Films that contain carbon: calculated density of states near the Fermi level and work function

Table 1 lists the density of states near the Fermi level and work function of 9 films that contain carbon. I calculated all values with optB88-vdW in VASP. I took the crystal structures from earlier relaxations performed with PBE.

\begin{tabular}{lrrrr}
\hline
crystal & crystal structure & film & DOS within 0.2 eV of the Fermi level (states/eV per atom) & work function (eV) \\
\hline
TaNbC(11-20) & P3m1 & 6.3 Å & 0.96 & 3.85 \\
Mo2C(001) & Pbcn & 10.4 Å & 0.76 & 4.02 \\
TiTaAlC(11-20) & R3m & 6.1 Å & 0.71 & 3.83 \\
ZrHf2C3(10-10) & P-3m1 & 8.6 Å & 0.65 & 4.18 \\
Ti2CN(11-20) & P-3m1 & 9.0 Å & 0.61 & 3.79 \\
Ta2VC3(001) & – & 14 Å, Ta at the surface & 0.61 & 4.37 \\
Ta4Nb2V3C9(001) & – & 14 Å, Nb at the surface & 0.59 & 4.06 \\
Nb2SiC(110) & P4/mmm & 4.8 Å & 0.53 & 4.74 \\
Ge3C(11-20) & P3m1 & 3.6 Å & 0.18 & 4.53 \\
\hline
\end{tabular}

The work function and the density of states near the Fermi level broadly run against each other in this table. A larger work function usually comes with a lower density of states near the Fermi level. The trend breaks down for Mo2C(001) relative to Ti2CN(11-20). Its work function is larger, at 4.02 eV against 3.79 eV, but its density of states near the Fermi level is higher, at 0.76 states/eV per atom against 0.61 states/eV per atom.